Point defects in crystals that contain silicon: distance to the site's neighbours and change in volume per atom

Listed below are distance to the site's neighbours and change in volume per atom of 11 point defects in crystals that contain silicon. Every value was calculated with LAK using VASP.

| crystal | crystal structure | defect | mean distance to neighbours (Å) | change in volume (%) |
|---|---|---|---|---|
| SiGeSn2 | P-4m2 | 25% Sb | 2.888 | 4.490 |
| WSiGe | Cm | 11.1% Bi | 2.803 | 3.242 |
| W3Si5Ge | Fmm2 | Bi-doped, cell of 27 atoms | 2.764 | 4.100 |
| PtSi | Pnma | 25% Ga | 2.666 | 1.332 |
| Si4GeSn3 | P-43m | 25% Ga | 2.641 | 2.393 |
| Ni7Si4 | P-6m2 | 25% Ga | 2.522 | 3.037 |
| Si6Ge5Sn | P3m1 | 16.7% Ga | 2.491 | 1.953 |
| CoNi3Si8 | Pmmm | Zn-doped, cell of 24 atoms | 2.469 | 3.860 |
| Si2GeSn | R3m | As-doped, cell of 28 atoms | 2.468 | −0.895 |
| Si3Sn5 | Cm | 20% C | 2.368 | −17.242 |
| BaAlSiH | P3m1 | Sn-doped, +0.5% biaxial strain in the (0001) plane, cell of 36 atoms | 1.918 | 0.690 |

Looking at the change in volume per atom alone, the range runs from −17.242 % for Si3Sn5 with 20% C to 4.490 % for SiGeSn2 with 25% Sb. In most cases, the change in volume per atom is larger where the distance to the site's neighbours is larger. Compare PtSi with 25% Ga with Zn-doped CoNi3Si8: PtSi with 25% Ga has the larger distance to the site's neighbours, 2.666 Å against 2.469 Å, and still its change in volume per atom (1.332 %) is smaller than that of Zn-doped CoNi3Si8 (3.860 %).